Crystals of space group P4/mmm: calculated mean nearest-neighbour distance and density

We begin with a table of 19 crystals of space group P4/mmm. It shows the mean nearest-neighbour distance and density of each crystal, calculated in SevenNet with SevenNet-l3i5.

```
crystal     mean nearest-neighbour distance (Å)  density (g/cm³)
TaO2F                                    1.9722             6.20
MnFe3N                                   2.0141             7.52
ScAlIn2O6                                2.0435             5.56
LaYGa2O6                                 2.0895             6.61
TaAlPb2O6                                2.1106             9.48
RbRu2BiO6                                2.1425             7.74
Ti2SnPb3O9                               2.1500             8.32
Na2Hf2O5                                 2.1686             6.22
LiHf2BiO6                                2.2018             8.12
BaSrTa2O6                                2.2111             8.23
Ba2LaAg3O6                               2.2732             6.31
Zr2SnPbO6                                2.2742             6.76
Sr3Zr2PbO9                               2.2771             5.84
Ba2NbBiO6                                2.2833             6.81
CaHfSO2                                  2.3179             5.45
Fe3Co2Ni                                 2.4532             8.30
ZnPt                                     2.6983            14.74
NiPt2Sn                                  2.8057            15.04
Cs2AuPBr6                                2.8659             4.91
```

Of the crystals in the table, Cs2AuPBr6 has the largest mean nearest-neighbour distance, 2.8659 Å, and TaO2F has the smallest, 1.9722 Å. Knowing the density of a crystal in this table does not allow a reliable guess at its mean nearest-neighbour distance.